### Table of calculated density of states near the Fermi level, maximum atomic spin moment and degree of spin polarisation near the Fermi level: crystals that contain iron

For 7 crystals that contain iron, the density of states near the Fermi level, maximum atomic spin moment and degree of spin polarisation near the Fermi level were calculated with r2SCAN using VASP, and the results are given in the table. The crystal structures had previously been relaxed with PBEsol. The column of mean atomic masses is given by the formula of each crystal rather than by the calculations.

```
crystal   structure  DOS within 0.2 eV of the Fermi level (states/eV per atom)  mean atomic mass (u)  max. spin moment of an atom (μB)  degree of spin polarisation (%)
FeNi        WC type                                                       0.68                 57.27                              2.72                               62
Fe5Co4Ni     P4/mmm                                                       0.64                 57.36                              3.00                               60
FeCo2Ni      P4/mmm                                                       0.69                 58.10                              2.91                               64
FeCo2Pd5         Pm                                                       0.72                 88.23                              3.27                               65
MnFe3          Cmmm                                                       0.65                 55.62                              2.52                               34
FeNi3          P2/m                                                       0.84                 57.98                              2.95                               69
AlFe2Ir      P4/mmm                                                       0.70                 82.72                              2.46                                9
```

In most cases, the degree of spin polarisation near the Fermi level is higher where the maximum atomic spin moment is larger. An exception to this tendency is provided by Fe5Co4Ni and FeCo2Ni: Fe5Co4Ni has the larger maximum atomic spin moment of the two (3.00 μB against 2.91 μB), yet its degree of spin polarisation near the Fermi level (60 %) is lower than that of FeCo2Ni (64 %). Values of the degree of spin polarisation near the Fermi level range from 9 % for AlFe2Ir to 69 % for FeNi3. Averaged over the 4 crystals that contain nickel, the degree of spin polarisation near the Fermi level is 64 %. For the other crystals, the average is 36 %.